Given below: maximum shift of a host atom and gap between filled and empty levels of 7 arsenic interstitials in crystals that contain phosphorus. All values were calculated with r2SCAN, using VASP.

```
crystal	crystal structure	defect	max. shift of a host atom (Å)	gap between filled and empty levels (eV)
Al4AsP3	Cm	As interstitial, cell of 49 atoms	1.008	0.00
Al3AsPN	Imm2	As interstitial, cell of 31 atoms	1.119	0.39
AlGaAsP	P3m1	As interstitial, cell of 37 atoms	1.124	0.04
In5Sb2AsP2	Cm	As interstitial, cell of 31 atoms	1.197	0.00
B6AsP5	Cm	As interstitial, cell of 25 atoms	1.207	0.00
In3AsP2	Pmm2	As interstitial, cell of 25 atoms	1.396	0.09
Ta2Nb4AsP5	Cm	As interstitial, cell of 37 atoms	1.874	0.00
```

Gap between filled and empty levels and maximum shift of a host atom appear unrelated in these data. The 3 crystals that contain aluminium have a mean maximum shift of a host atom of 1.084 Å, the others one of 1.419 Å.